This table holds calculated band gaps for 8 crystals of three elements. The method was r2SCAN, run in VASP 6.6.1. One column is different: the mean atomic mass is taken from the formula, not from the calculations.

| crystal | structure | band gap (eV) | mean atomic mass (u) |
|---|---|---|---|
| Be4Se3S | P-43m | 3.06 | 38.1 |
| KAuCl4 | P2_1/c | 1.63 | 63.0 |
| GeSnS2 | R-3m | 0.00 | 63.9 |
| Ca5TeSe4 | I4/m | 2.37 | 64.4 |
| Cu4Br3Cl | Pm-3m | 0.42 | 66.2 |
| TaNb2P3 | Immm | 0.00 | 76.6 |
| SrAl2Bi2 | P6_3/mmc | 0.00 | 111.9 |
| CdHg3Se4 | P-43m | 0.00 | 128.8 |

Split the table in two. The 3 crystals that contain selenium have a mean band gap of 1.81 eV. The others have a mean of 0.41 eV. Here band gap and mean atomic mass mostly move in opposite directions. A larger band gap usually comes with a lower mean atomic mass. Compare Cu4Br3Cl and GeSnS2. Cu4Br3Cl has the larger band gap, 0.42 eV against 0.00 eV. But its mean atomic mass, 66.2 u, is higher than the 63.9 u of GeSnS2.